The table lists the density of states near the Fermi level, substitution energy and change in volume per atom of 10 point defects in crystals that contain carbon, calculated with PBEsol in the unnamed code.

\begin{tabular}{lrrrrr}
\hline
crystal & crystal structure & defect & DOS within 0.4 eV of the Fermi level (states/eV per atom) & substitution energy (eV) & change in volume (\%) \\
\hline
Mn3SnC & Pm-3m & Cl-doped, cell of 35 atoms & 0.8 & 3.213 & 2.6 \\
Ti3Ta3Al2C4 & P3m1 & Hf-doped, cell of 48 atoms & 0.3 & 0.199 & 0.8 \\
Si4GeC3 & Amm2 & Sb-doped, cell of 32 atoms & 0.1 & 1.784 & 1.0 \\
Si3C & Pm & As-doped, cell of 24 atoms & 0.2 & 1.313 & 3.2 \\
Ta2Nb2C3 & R3m & Hf-doped, cell of 28 atoms & 0.4 & -0.334 & 0.8 \\
NaIn2TlC2 & P-6m2 & Zn-doped, cell of 24 atoms & 0.3 & 0.975 & -1.1 \\
ZrNb3C4 & R-3m & Hf-doped, cell of 32 atoms & 0.3 & -0.128 & -0.2 \\
Hf8CN4 & R-3m & S-doped, cell of 26 atoms & 0.4 & 2.121 & 2.8 \\
Sc2C & CdI2 type & Mg-doped, cell of 27 atoms & 0.8 & 1.002 & -0.3 \\
Zr2InC & P6\_3/mmc & Ge-doped, cell of 32 atoms & 0.3 & -0.338 & -1.2 \\
\hline
\end{tabular}

Crystals with a larger change in volume per atom tend to have a higher substitution energy. Hf-doped Ta2Nb2C3 and Zn-doped NaIn2TlC2 depart from this tendency. Hf-doped Ta2Nb2C3 has the larger change in volume per atom (0.8 % against -1.1 %), yet its substitution energy (-0.334 eV) is lower than that of Zn-doped NaIn2TlC2 (0.975 eV). The lowest substitution energy in the table is that of Ge-doped Zr2InC (-0.338 eV), and the highest substitution energy is that of Cl-doped Mn3SnC (3.213 eV).

The defects are neutral, and their energies refer to atoms exchanged with the pure elements.